The table collects HSEsol results from the unnamed code for the density of states near the Fermi level and distance to the site's neighbours of 8 zinc-doped crystals.

<table>
<tr><th>crystal</th><th>crystal structure</th><th>defect</th><th>DOS within 0.4 eV of the Fermi level (states/eV per atom)</th><th>mean distance to neighbours (Å)</th></tr>
<tr><td>TiAl3</td><td>Cu3Au type</td><td>Zn-doped, cell of 32 atoms</td><td>0.416</td><td>2.7720</td></tr>
<tr><td>Cu2GeS3</td><td>Imm2</td><td>Zn-doped, cell of 30 atoms</td><td>0.089</td><td>2.3281</td></tr>
<tr><td>FeCo2Si</td><td>Heusler</td><td>Zn-doped, cell of 32 atoms</td><td>0.129</td><td>2.4718</td></tr>
<tr><td>InNi</td><td>CsCl type</td><td>Zn-doped, cell of 32 atoms</td><td>0.307</td><td>2.6050</td></tr>
<tr><td>Pt2Ge</td><td>P31m</td><td>Zn-doped, cell of 54 atoms</td><td>0.205</td><td>2.5713</td></tr>
<tr><td>Pt2Si</td><td>I4/mmm</td><td>Zn-doped, cell of 24 atoms</td><td>0.236</td><td>2.6821</td></tr>
<tr><td>Al3Rh2Ru</td><td>P4/mmm</td><td>Zn-doped, cell of 24 atoms</td><td>0.213</td><td>2.5695</td></tr>
<tr><td>ZrAl2Ga</td><td>I4/mmm</td><td>Zn-doped, cell of 36 atoms</td><td>0.269</td><td>2.9023</td></tr>
</table>

Of all crystals listed, Zn-doped ZrAl2Ga shows the largest distance to the site's neighbours, at 2.9023 Å, while Zn-doped Cu2GeS3 shows the smallest, at 2.3281 Å. Crystals with a higher density of states near the Fermi level tend to have a larger distance to the site's neighbours as well, although the trend is not strict. Compared with Zn-doped ZrAl2Ga, Zn-doped TiAl3 has a higher density of states near the Fermi level (0.416 states/eV per atom against 0.269 states/eV per atom) but a smaller distance to the site's neighbours (2.7720 Å against 2.9023 Å), contrary to the trend. Crystals that contain aluminium, 3 in number, reach a mean distance to the site's neighbours of 2.7479 Å, while the others reach 2.5317 Å.